Listed here are 10 point defects in crystals that contain nitrogen with their change in volume per atom and density of states near the Fermi level. These are calculated values, obtained with r2SCAN+SOC in the unnamed plane-wave code, not measurements.

<table>
<tr><th>crystal</th><th>crystal structure</th><th>defect</th><th>change in volume (%)</th><th>DOS within 0.4 eV of the Fermi level (states/eV per atom)</th></tr>
<tr><td>NbN</td><td>WC type</td><td>Ge-doped, cell of 36 atoms</td><td>0.19</td><td>0.227</td></tr>
<tr><td>MoN</td><td>P6_3mc</td><td>Li-doped, cell of 32 atoms</td><td>-0.93</td><td>0.398</td></tr>
<tr><td>TaNbN2</td><td>P-6m2</td><td>25% F</td><td>19.40</td><td>0.338</td></tr>
<tr><td>Y8C3N</td><td>R-3m</td><td>3.12% Hf</td><td>-1.08</td><td>0.698</td></tr>
<tr><td>Ta4NbN5</td><td>P-6m2</td><td>Mo-doped, cell of 40 atoms</td><td>-0.40</td><td>0.067</td></tr>
<tr><td>Al4PN3</td><td>P3m1</td><td>Ge-doped, cell of 32 atoms</td><td>-0.08</td><td>0.097</td></tr>
<tr><td>W4MoN5</td><td>Amm2</td><td>12.5% Zr</td><td>1.71</td><td>0.472</td></tr>
<tr><td>Sc3InN</td><td>Pm-3m</td><td>P-doped, cell of 40 atoms</td><td>3.72</td><td>0.470</td></tr>
<tr><td>ZrN</td><td>rock salt</td><td>Hf-doped, cell of 32 atoms</td><td>-0.23</td><td>0.309</td></tr>
<tr><td>Ti2N</td><td>rutile</td><td>6.25% Hf</td><td>1.65</td><td>0.468</td></tr>
</table>

The change in volume per atom ranges from -1.08 % for Y8C3N with 3.12% Hf to 19.40 % for TaNbN2 with 25% F. For these crystals the density of states near the Fermi level and the change in volume per atom appear unrelated, at least in any way that is clear from the table. A mean change in volume per atom of 6.40 % is found for the 3 crystals that contain niobium, against 0.68 % for all other crystals in the table.